Below, 7 crystals of space group P3m1 that contain germanium are listed together with their lattice parameter a, minimum direct gap and density, which were obtained from MS2 calculations in GPAW 26.7.0. The mean atomic mass in the table is not a result of the calculations but follows from the formula.

```
crystal  mean atomic mass (u)  a (Å)  minimum direct gap (eV)  density (g/cm³)
Si5Ge                   35.51  3.871                    2.046              2.9
AlGeP                   43.53  3.917                    1.467              3.4
SrAlGeH                 47.06  4.244                    1.429              4.0
BaAlGeH                 59.49  4.350                    1.323              4.6
SiGe5                   65.21  3.982                    0.815              4.8
SrGaGeH                 57.75  4.218                    0.741              5.0
BaGaGeH                 70.17  4.334                    0.329              5.5
```

The largest lattice parameter a in the table is found for BaAlGeH (4.350 Å), the smallest for Si5Ge (3.871 Å). Crystals with a higher mean atomic mass tend to have a larger lattice parameter a as well. An exception is found in SiGe5 and SrAlGeH: the mean atomic mass of SiGe5 is higher (65.21 u against 47.06 u), yet its lattice parameter a is smaller (3.982 Å against 4.244 Å). The 4 crystals that contain hydrogen have a mean lattice parameter a of 4.287 Å. For the others, the mean is 3.923 Å.